## Distance to the site's neighbours, substitution energy and change in volume per atom across indium-doped crystals

Listed here are 9 indium-doped crystals together with their distance to the site's neighbours, substitution energy and change in volume per atom, each obtained from a PET-OMat-S calculation in UPET 0.3.1.

```
crystal     crystal structure                      defect  mean distance to neighbours (Å)  substitution energy (eV)  change in volume (%)
MgTiO3                    R3c  In-doped, cell of 40 atoms                           2.1038                      6.17                   2.6
Zn2HgS3                P6_3mc  In-doped, cell of 36 atoms                           2.4965                     −0.66                   0.1
ZnCu2SiS4              Pmn2_1  In-doped, cell of 32 atoms                           2.5465                      1.29                   1.8
La2CuAgSi2              P-6m2  In-doped, cell of 24 atoms                           2.5631                     −0.12                   1.0
Zn2SiGeAs4                I-4  In-doped, cell of 32 atoms                           2.6101                      0.30                   2.1
ZrHfTi2Si4                P-1  In-doped, cell of 32 atoms                           2.7858                      1.90                   2.1
Mg2CdSnSe4             P4/mmm  In-doped, cell of 32 atoms                           2.8654                      0.22                   0.6
LiAg                     R-3m  In-doped, cell of 32 atoms                           2.9149                     −0.13                   1.6
MgSnSb2                   R3m  In-doped, cell of 28 atoms                           2.9242                      0.01                  −0.3
```

There is a broad tendency for the substitution energy to follow the change in volume per atom, so that a larger change in volume per atom mostly comes with a higher substitution energy. Among the crystals that break the pattern are In-doped LiAg and In-doped Mg2CdSnSe4, where a larger change in volume per atom for In-doped LiAg (1.6 % against 0.6 %) goes with a lower substitution energy (−0.13 eV against 0.22 eV). The change in volume per atom ranges from −0.3 % for In-doped MgSnSb2 to 2.6 % for In-doped MgTiO3.

These are neutral defects, and each energy refers to exchanging atoms with the pure elements.